Calculations with PBEsol in the unnamed code provide the distance to the site's neighbours and gap between filled and empty levels of 12 point defects in crystals that contain oxygen, which are given in the table below.

```
crystal    crystal structure                                                                 defect  mean distance to neighbours (Å)  gap between filled and empty levels (eV)
SiO2                  P3_221                                                               16.7% Au                             1.96                                      0.07
MgO                rock salt                                              V-doped, cell of 54 atoms                             2.13                                      0.86
In2O3                   R-3c                                                                 25% Au                             2.21                                      0.00
Ba3SnO                 Pm-3m                                             Si-doped, cell of 35 atoms                             3.76                                      0.00
LaAlO3                  R-3c                                                                12.5% P                             2.02                                      1.99
LaYNb2O8                  C2                                             Re-doped, cell of 24 atoms                             1.89                                      0.49
PbO2                    Pa-3                                             Sb-doped, cell of 24 atoms                             2.03                                      0.00
WMoO6                   P4cc                                             Ta-doped, cell of 32 atoms                             1.92                                      0.00
BaWO4                 I4_1/a                                              S-doped, cell of 24 atoms                             2.19                                      3.39
ZnCdO2                Pmn2_1                                                               12.5% In                             2.09                                      0.00
AlGaCu2O4               C2/m  Cd-doped, +2.4% biaxial strain in the (10-10) plane, cell of 32 atoms                             2.17                                      0.00
BeO                 wurtzite                                                                2.78% P                             1.98                                      0.00
```

Si-doped Ba3SnO shows the largest distance to the site's neighbours in the table (3.76 Å), while the smallest belongs to Re-doped LaYNb2O8 (1.89 Å). For this set, the gap between filled and empty levels and the distance to the site's neighbours appear to be unrelated.